Calculated formation energy and net spin moment per atom outside the frozen 4f shells for crystals of four elements

For 9 crystals of four elements we have calculated the formation energy and net spin moment per atom outside the frozen 4f shells with PBE, using VASP, and the results are collected in the following table. We should add that the mean atomic mass does not come from the calculations, since it is fixed by the chemical formula alone.

| crystal | structure | formation energy (eV/atom) | mean atomic mass (u) | net moment per atom, without frozen 4f (μB) |
|---|---|---|---|---|
| BaNd2MnS5 | I4/mcm | -2.05 | 71.2 | 0.000 |
| HoMn3InSe6 | P1 | -0.97 | 83.5 | 0.000 |
| Dy3Al3Co9Si2 | P-62m | -0.41 | 67.9 | 0.038 |
| DyHo4Mn2Sb | I4/mcm | -0.23 | 131.7 | 0.551 |
| PrSm2Mn2Sn2 | Cmcm | -0.19 | 112.7 | 0.828 |
| Sr2SmCrTe5 | Cmc2_1 | -1.36 | 112.8 | 0.333 |
| Tb2Zr2Co3P8 | P-4m2 | -0.99 | 61.7 | 0.021 |
| Ho2Ga6CoSi4 | R-3m | -0.28 | 70.7 | 0.000 |
| LaDy2Co13Si2 | P6/mmm | -0.22 | 71.5 | 0.834 |

The table suggests that the formation energy generally follows the net spin moment per atom outside the frozen 4f shells: crystals whose net spin moment per atom outside the frozen 4f shells is larger mostly have a formation energy that is higher too. Looking closely, Sr2SmCrTe5 and Ho2Ga6CoSi4 do not fit the pattern. The net spin moment per atom outside the frozen 4f shells is 0.333 μB for Sr2SmCrTe5 and 0.000 μB for Ho2Ga6CoSi4, while the formation energy is -1.36 eV/atom for Sr2SmCrTe5 and -0.28 eV/atom for Ho2Ga6CoSi4, so the formation energy of Sr2SmCrTe5 is lower.